Data set on crystals of space group C2/c, with mean nearest-neighbour distance and effective electron mass

The values below were calculated, not measured. They cover mean nearest-neighbour distance and effective electron mass for 6 crystals of space group C2/c and were obtained with PBE in VASP.

\begin{tabular}{lrr}
\hline
crystal & mean nearest-neighbour distance (Å) & electron mass (mₑ) \\
\hline
K3GaP2 & 2.744 & 0.33 \\
Ga2Ge2O7 & 1.779 & 0.29 \\
Cs3GaP2 & 2.890 & 0.33 \\
Zn3P2O8 & 1.636 & 0.44 \\
GaAuO3 & 1.990 & 0.98 \\
Rb3GaP2 & 2.817 & 0.32 \\
\hline
\end{tabular}

The effective electron mass ranged from 0.29 mₑ for Ga2Ge2O7 to 0.98 mₑ for GaAuO3. The data gave no sign of a clear link between effective electron mass and mean nearest-neighbour distance.